## Log entry, crystals that contain iron: density, volume per atom and maximum atomic spin moment

This table holds the density, volume per atom and maximum atomic spin moment for 6 crystals that contain iron. None of it is measured: the numbers were computed with WC, using SIESTA 5.4.2. The mean atomic mass is not a calculated result. It follows directly from the formula.

| crystal | density (g/cm³) | volume per atom (Å³) | max. spin moment of an atom (μB) | mean atomic mass (u) |
|---|---|---|---|---|
| In8CdFe (C222) | 7.37 | 24.5 | 2.071 | 108.7 |
| KFe2BiAs (I4mm) | 6.78 | 21.3 | 2.064 | 86.9 |
| MnFe2CoNi8 (Pmmm) | 8.98 | 10.7 | 3.284 | 57.9 |
| FeNi (WC type) | 8.77 | 10.8 | 2.508 | 57.3 |
| FeNi (CsCl type) | 8.50 | 11.2 | 2.833 | 57.3 |
| Fe2Ni (CdI2 type) | 8.52 | 11.1 | 2.522 | 56.8 |

Where the maximum atomic spin moment is larger, the density is usually higher too. An exception to watch for is FeNi (CsCl type). Its maximum atomic spin moment of 2.833 μB is above the 2.508 μB of FeNi (WC type), and still its density (8.50 g/cm³) is lower than that of FeNi (WC type) (8.77 g/cm³).